Table of densities of states near the Fermi level for crystals of space group R-3m that contain ruthenium

I ran PBE calculations in FLEUR MaX-R8.1 for 12 crystals of space group R-3m that contain ruthenium, and the table gives their densities of states near the Fermi level. The geometries come from a prior relaxation carried out with PBEsol. Mean atomic masses are taken from the formulas and are not calculated results.

| crystal | mean atomic mass (u) | DOS within 0.2 eV of the Fermi level (states/eV per atom) |
|---|---|---|
| IrRu | 147 | 0.89 |
| PtRu3 | 125 | 1.00 |
| RhRu | 102 | 1.00 |
| CoRu | 80 | 1.37 |
| NiRu | 80 | 1.30 |
| Cu3Ru2 | 79 | 0.76 |
| Al4NiPtRu2 | 70 | 0.38 |
| Al4NiIrRu2 | 70 | 0.18 |
| Al4NiRhRu2 | 59 | 0.19 |
| Al4CoNiRu2 | 53 | 0.21 |
| NiRuSi4 | 45 | 0.35 |
| Al4CoRu | 45 | 0.51 |

The mean atomic mass and the density of states near the Fermi level tend to move together in this set: crystals with a higher mean atomic mass usually have a higher density of states near the Fermi level. Against this trend, Al4NiIrRu2 has a density of states near the Fermi level of 0.18 states/eV per atom, which is lower than the 0.51 states/eV per atom of Al4CoRu, although its mean atomic mass of 70 u is higher than the 45 u of Al4CoRu. IrRu and CoRu likewise do not follow the tendency. With 147 u against 80 u, IrRu has the higher mean atomic mass, while its density of states near the Fermi level, 0.89 states/eV per atom, is lower than the 1.37 states/eV per atom of CoRu. Along CoRu 1.37 states/eV per atom, RhRu 1.00 states/eV per atom, IrRu 0.89 states/eV per atom, where one element moves down its group, the density of states near the Fermi level falls step by step.